## Calculated substitution energy, distance to the site's neighbours and change in volume per atom of gallium-doped crystals

For 17 gallium-doped crystals, the substitution energy, distance to the site's neighbours and change in volume per atom given here were calculated with r2SCAN, using VASP.

```
crystal,crystal structure,defect,substitution energy (eV),mean distance to neighbours (Å),change in volume (%)
Si3Ge3N8,R3,"Ga-doped, cell of 28 atoms",0.78,1.8942,0.9
Al6C3N2,R-3m,"Ga-doped, cell of 44 atoms",1.34,1.9340,0.3
TiTaAl12Mo2,I4/mmm,"Ga-doped, cell of 32 atoms",0.29,2.7869,0.0
MgCdC2O6,R-3,"Ga-doped, cell of 40 atoms",5.17,1.9948,1.4
Ti3In,P6_3/mmc,"Ga-doped, cell of 24 atoms",-0.54,2.8745,-1.6
ScAl2InS6,R3,"Ga-doped, cell of 40 atoms",1.45,2.4894,0.4
Cu2ZnSnS4,I-4,"Ga-doped, cell of 32 atoms",-0.78,2.3028,-1.8
Si7Ge,P2_1/m,"Ga-doped, cell of 32 atoms",0.61,2.3916,0.4
SrYPb6,Fm-3m,"Ga-doped, cell of 32 atoms",0.29,3.4104,-1.1
SiGe3O8,R-3,"Ga-doped, cell of 24 atoms",0.67,1.9975,1.1
KAlSiO4,P31c,"Ga-doped, cell of 42 atoms",6.43,1.8212,2.3
AlIn3PN3,P3m1,"Ga-doped, cell of 32 atoms",-0.66,2.0057,-2.0
Al3BiSbAs,P3m1,"Ga-doped, cell of 24 atoms",0.13,2.5979,-0.2
Ge2SiN4,R3m,"Ga-doped, cell of 28 atoms",2.63,1.9300,2.3
ZnCd3Se4,P-43m,"Ga-doped, cell of 32 atoms",1.19,2.4877,1.3
YB6,Pm-3m,"Ga-doped, cell of 28 atoms",3.45,2.0039,6.3
HgCdTe2,P3m1,"Ga-doped, cell of 36 atoms",0.12,2.7102,-0.1
```

Taken as a whole, the table shows a tendency for the change in volume per atom to be larger in crystals whose substitution energy is higher. Ga-doped Al6C3N2 goes against this trend. Its substitution energy is higher than that of Ga-doped SiGe3O8, 1.34 eV against 0.67 eV. Yet its change in volume per atom is smaller, 0.3 % against 1.1 %. Ga-doped ScAl2InS6 and Ga-doped ZnCd3Se4 form a further exception. The substitution energy of Ga-doped ScAl2InS6 is higher (1.45 eV versus 1.19 eV), while its change in volume per atom (0.4 %) is smaller than that of Ga-doped ZnCd3Se4 (1.3 %). Defect energies are for neutral defects, with atoms exchanged with the pure elements.